We calculated the distance to the site's neighbours and change in volume per atom of 10 point defects in crystals that contain tin at the PBEsol level with VASP. The values are listed in the table below.

```json
[
  {"crystal": "Si3Sn", "crystal structure": "R3m", "defect": "B-doped, cell of 28 atoms", "mean distance to neighbours (Å)": 2.160, "change in volume (%)": -3.5},
  {"crystal": "SnPb4Te5", "crystal structure": "R-3m", "defect": "25% In", "mean distance to neighbours (Å)": 3.124, "change in volume (%)": -2.9},
  {"crystal": "InAu5Sn6", "crystal structure": "C2/m", "defect": "8.33% Pb", "mean distance to neighbours (Å)": 2.962, "change in volume (%)": 0.8},
  {"crystal": "SnSiO4", "crystal structure": "Cmmm", "defect": "F-doped, +0.8% biaxial strain in the (001) plane, cell of 24 atoms", "mean distance to neighbours (Å)": 1.751, "change in volume (%)": 1.3},
  {"crystal": "IrSn2", "crystal structure": "fluorite", "defect": "25% Sb", "mean distance to neighbours (Å)": 2.743, "change in volume (%)": 0.5},
  {"crystal": "Fe2SnPbO6", "crystal structure": "R3", "defect": "Al-doped, cell of 40 atoms", "mean distance to neighbours (Å)": 2.019, "change in volume (%)": -3.1},
  {"crystal": "ZrSn3Te8", "crystal structure": "R-3m", "defect": "12.5% As", "mean distance to neighbours (Å)": 2.719, "change in volume (%)": -2.6},
  {"crystal": "Cu2ZnSnS4", "crystal structure": "I-4", "defect": "Ru-doped, cell of 40 atoms", "mean distance to neighbours (Å)": 2.237, "change in volume (%)": 0.1},
  {"crystal": "Si3Ge4Sn", "crystal structure": "Pmm2", "defect": "8.33% In", "mean distance to neighbours (Å)": 2.567, "change in volume (%)": 1.8},
  {"crystal": "InAu2SnBi2", "crystal structure": "R3m", "defect": "25% As", "mean distance to neighbours (Å)": 2.825, "change in volume (%)": -3.8}
]
```

We find no consistent trend linking the distance to the site's neighbours to the change in volume per atom among the entries listed. The change in volume per atom ranges from -3.8 % for InAu2SnBi2 with 25% As to 1.8 % for Si3Ge4Sn with 8.33% In.